### Calculated density of states near the Fermi level, degree of spin polarisation near the Fermi level and net spin moment per atom for crystals of space group I4/m

Below are 8 crystals of space group I4/m with their density of states near the Fermi level, degree of spin polarisation near the Fermi level and net spin moment per atom, all computed at the LDA level using SIESTA. Geometries were relaxed with PBEsol before the runs reported here.

```
crystal    DOS within 0.2 eV of the Fermi level (states/eV per atom)  degree of spin polarisation (%)  net moment per atom (μB)
Ca2HfRuO6                                                       0.30                               85                      0.20
Sr2ZrRuO6                                                       0.30                               69                      0.20
Sr2HfRuO6                                                       0.30                               72                      0.20
HfRuPb2O6                                                       0.35                               59                      0.20
HfRuSn2O6                                                       0.45                               33                      0.17
Ta4VN5                                                          0.49                               28                      0.13
Nb4VN5                                                          0.55                               28                      0.12
VW4N5                                                           0.56                               55                      0.21
```

The density of states near the Fermi level of Nb4VN5 is 0.55 states/eV per atom and that of VW4N5 is 0.56 states/eV per atom, nearly equal, but the degrees of spin polarisation near the Fermi level differ clearly, 28 % versus 55 %. Across the table, density of states near the Fermi level and degree of spin polarisation near the Fermi level mostly move in opposite directions, a higher density of states near the Fermi level usually meaning a lower degree of spin polarisation near the Fermi level.

Compare VW4N5 and Ta4VN5: VW4N5 has the higher density of states near the Fermi level, 0.56 states/eV per atom against 0.49 states/eV per atom, yet its degree of spin polarisation near the Fermi level of 55 % is higher than the 28 % found for Ta4VN5. For the 3 crystals that contain vanadium, the mean density of states near the Fermi level is 0.53 states/eV per atom, compared with 0.34 states/eV per atom for all other entries.